### Volume per atom, density and maximum zone-centre phonon frequency without LO shift of crystals of four elements

Here we look at 9 crystals of four elements. For each of them the table gives the volume per atom, density and maximum zone-centre phonon frequency without LO shift, calculated with PET-OMat-S in UPET 0.3.1.

\begin{tabular}{lrrrr}
\hline
crystal & structure & volume per atom (Å³) & density (g/cm³) & max. phonon at Γ, no LO shift (cm⁻¹) \\
\hline
HfTi2VO8 & Cmm2 & 11.114 & 5.642 & 770.1 \\
ZrTaNb2N4 & P4mm & 11.243 & 9.490 & 571.8 \\
Mg2Mn6CN & P4/mmm & 11.677 & 5.749 & 652.4 \\
LaHfTaO6 & P312 & 14.533 & 7.545 & 713.8 \\
TaNiSiGe & Pmn2\_1 & 14.837 & 9.523 & 338.3 \\
MnFePd3Pt3 & Amm2 & 14.932 & 14.114 & 208.0 \\
Ta2NbSi3Ge3 & C2 & 15.576 & 8.966 & 359.8 \\
BaCoSeO & Cmcm & 21.730 & 5.564 & 602.1 \\
InBSbP & R3m & 22.290 & 5.184 & 663.3 \\
\hline
\end{tabular}

Of all the crystals listed, HfTi2VO8 has the highest maximum zone-centre phonon frequency without LO shift, at 770.1 cm⁻¹. The lowest maximum zone-centre phonon frequency without LO shift belongs to MnFePd3Pt3, at 208.0 cm⁻¹. Crystals with a higher maximum zone-centre phonon frequency without LO shift tend to have a lower density. The tendency is not without exceptions. Compare LaHfTaO6 with BaCoSeO: the maximum zone-centre phonon frequency without LO shift of LaHfTaO6, 713.8 cm⁻¹, is higher than the 602.1 cm⁻¹ of BaCoSeO, and yet the density of LaHfTaO6, 7.545 g/cm³, is higher than that of BaCoSeO, 5.564 g/cm³. A further exception is HfTi2VO8 compared with InBSbP: its maximum zone-centre phonon frequency without LO shift is higher (770.1 cm⁻¹ against 663.3 cm⁻¹), yet its density is higher (5.642 g/cm³ against 5.184 g/cm³).

It should be kept in mind that these calculations say nothing about whether every crystal here can be made. Some are known only as calculated structures.